For 10 crystals of four elements, I calculated the net spin moments per atom with PBE in VASP, and the results are in the table below. Relaxation of the structures was done earlier, with PBEsol. The mean atomic mass in the table is not a calculated result. It follows directly from the formula.

| crystal | structure | mean atomic mass (u) | net moment per atom (μB) |
|---|---|---|---|
| TiNi4SiO8 | F-43m | 31.3 | 0.57 |
| Sr2TiMnO6 | P4/mmm | 37.4 | 0.30 |
| VNiBiO6 | Cc | 46.1 | 0.22 |
| Zr3CrMo2N6 | P3m1 | 50.1 | 0.18 |
| BaSr2Ru3O9 | P4/mmm | 50.7 | 0.36 |
| Ba2VBiO6 | Pm | 63.1 | 0.04 |
| FeCo3Ni3Pd | P-4m2 | 64.4 | 1.20 |
| CeIn3Cd2Rh | P-4m2 | 116.0 | 0.11 |
| FePdSn3Pb | C2 | 120.9 | 0.25 |
| FePdSn2Pb2 | C2 | 135.7 | 0.31 |

The largest net spin moment per atom belongs to FeCo3Ni3Pd (1.20 μB), while Ba2VBiO6 has the smallest (0.04 μB). For these crystals, the net spin moment per atom does not follow the mean atomic mass in any obvious way. Averaged over the 3 crystals that contain nickel, the net spin moment per atom comes to 0.66 μB. For the rest it is 0.22 μB.